Table of surface energy and mean nearest-neighbour distance for films with (100) faces

For 8 films with (100) faces, the surface energy and mean nearest-neighbour distance were calculated with SevenNet-0 using SevenNet, and the results are collected in the table below.

| crystal | crystal structure | film | surface energy (J/m²) | mean nearest-neighbour distance (Å) |
|---|---|---|---|---|
| TaV(100) | P2_1/m | 11.0 Å | 2.94 | 2.6010 |
| WMo5(100) | C2/m | 15.4 Å | 2.82 | 2.5796 |
| FeCo4(100) | C2/m | 7.1 Å | 2.23 | 2.4398 |
| Ni3Pt(100) | C2/m | 12.7 Å | 1.67 | 2.4956 |
| VMnAs(100) | P4/nmm | 3.6 Å | 1.39 | 2.4538 |
| TaRuO4(100) | Cmmm | 12.8 Å | 1.23 | 1.9483 |
| Al4GaP5(100) | I-4 | 4.4 Å | 1.00 | 2.3199 |
| AlGaO3(100) | C2/m | 17.7 Å | 0.43 | 1.8205 |

At 2.6010 Å, the mean nearest-neighbour distance of TaV(100) is the largest in the set. At the other end, AlGaO3(100) has a mean nearest-neighbour distance of 1.8205 Å. The surface energy and the mean nearest-neighbour distance broadly move together: crystals with a higher surface energy mostly show a larger mean nearest-neighbour distance. For FeCo4(100) and Ni3Pt(100) the pattern is reversed: FeCo4(100) has the higher surface energy (2.23 J/m² vs 1.67 J/m²) but the smaller mean nearest-neighbour distance (2.4398 Å vs 2.4956 Å).